Calculated density of states near the Fermi level and lattice parameter a of crystals of the WC type that contain gold

Calculated values of the density of states near the Fermi level and lattice parameter a are reported here for 7 crystals of the WC type that contain gold. All calculations used PBEsol as implemented in VASP.

```
crystal	DOS within 0.2 eV of the Fermi level (states/eV per atom)	a (Å)
AgAu	0.3	2.856
CdAu	0.3	3.036
InAu	0.4	3.832
AuPt	0.5	2.783
AuPd	0.6	2.798
AuIr	1.4	2.760
AuRu	1.5	2.760
```

Density of states near the Fermi level and lattice parameter a broadly run against each other in this set, with a higher density of states near the Fermi level usually matched by a smaller lattice parameter a. InAu and AgAu run against this tendency. The density of states near the Fermi level of InAu is higher (0.4 states/eV per atom against 0.3 states/eV per atom), yet its lattice parameter a is larger (3.832 Å against 2.856 Å).